Using GPAW 26.7.0 with LDA, we obtained the mean nearest-neighbour distance and lattice parameter c of 8 crystals of space group P-6 that contain germanium, listed in the table below.

\begin{tabular}{lrr}
\hline
crystal & mean nearest-neighbour distance (Å) & c (Å) \\
\hline
Nb3Co3Si2Ge & 2.4146 & 3.606 \\
Hf3Co3Si2Ge & 2.4723 & 3.763 \\
Ti3Co3Si2Ge & 2.3767 & 3.640 \\
Hf3Ge3N8 & 1.8943 & 3.225 \\
Si3Ge3N8 & 1.7597 & 2.985 \\
Mn3Pd3Si2Ge & 2.4378 & 3.426 \\
Zr3Co3Si2Ge & 2.4897 & 3.786 \\
Ta3Co3Si2Ge & 2.4079 & 3.609 \\
\hline
\end{tabular}

Of all entries, Zr3Co3Si2Ge has the largest lattice parameter c, 3.786 Å, and Si3Ge3N8 the smallest, 2.985 Å. Crystals with a larger lattice parameter c mostly have a larger mean nearest-neighbour distance as well.

Compare Ti3Co3Si2Ge and Mn3Pd3Si2Ge: the lattice parameter c is 3.640 Å for Ti3Co3Si2Ge and 3.426 Å for Mn3Pd3Si2Ge, while the mean nearest-neighbour distance is 2.3767 Å and 2.4378 Å. Against the tendency, the mean nearest-neighbour distance of Ti3Co3Si2Ge is smaller. Among the 5 crystals that contain cobalt, the lattice parameter c averages 3.681 Å. Outside this group the average is 3.212 Å. The lattice parameter c does not vary monotonically in the series Ti3Co3Si2Ge 3.640 Å, Zr3Co3Si2Ge 3.786 Å, Hf3Co3Si2Ge 3.763 Å, in which only one element changes down a group.

Some of these crystals exist only on paper, and calculations like these cannot show which of them can be made.